**Calculated mean nearest-neighbour distance and formation energy for crystals of three elements**

For 19 crystals of three elements, the mean nearest-neighbour distance and formation energy were calculated with PET-OMAD-S using UPET, and the results are given below. The column for mean atomic mass follows from the formula of each crystal and does not depend on the calculations.

\begin{tabular}{lrrrr}
\hline
crystal & structure & mean atomic mass (u) & mean nearest-neighbour distance (Å) & formation energy (eV/atom) \\
\hline
Si3Pb3C2 & P3m1 & 91.23 & 2.344 & 1.528 \\
Si3Ge2Sn & P3m1 & 58.04 & 2.426 & 0.083 \\
ZnSnN2 & F-43m & 53.03 & 2.039 & 0.027 \\
TaW6Mo & P2/m & 172.49 & 2.723 & -0.028 \\
LaAgPb5 & P4/mmm & 183.25 & 3.133 & -0.145 \\
LiAuSb & P4\_222 & 108.56 & 2.764 & -0.195 \\
RuMoSi & half-Heusler & 75.03 & 2.490 & -0.213 \\
Zn3Te2Se & I4/mmm & 88.39 & 2.667 & -0.231 \\
CdCu4S5 & R3m & 52.69 & 2.250 & -0.254 \\
CuAg3I4 & P-43m & 111.84 & 2.667 & -0.284 \\
Ru4Si3C & R3 & 62.57 & 2.185 & -0.289 \\
TiNb3H8 & Pm-3m & 27.89 & 1.917 & -0.395 \\
BeCd5Se6 & P-3m1 & 87.07 & 2.735 & -0.410 \\
GePb3Se4 & P4/mmm & 126.26 & 2.918 & -0.419 \\
Ta3WC4 & Pm-3m & 96.84 & 2.209 & -0.456 \\
ZrHf7Si8 & Pmmm & 97.83 & 2.699 & -0.543 \\
ScAuSi & P-6m2 & 90.00 & 2.595 & -0.836 \\
Ca2HN & R-3m & 23.79 & 2.444 & -0.892 \\
LuInPt & P-62m & 161.62 & 2.822 & -0.957 \\
\hline
\end{tabular}

Among these crystals, the formation energy is highest for Si3Pb3C2 (1.528 eV/atom) and lowest for LuInPt (-0.957 eV/atom). Comparing the formation energy with the mean nearest-neighbour distance across the table reveals no clear pattern. For the 3 crystals that contain lead, the mean formation energy comes to 0.321 eV/atom. The remaining crystals have a mean of -0.367 eV/atom.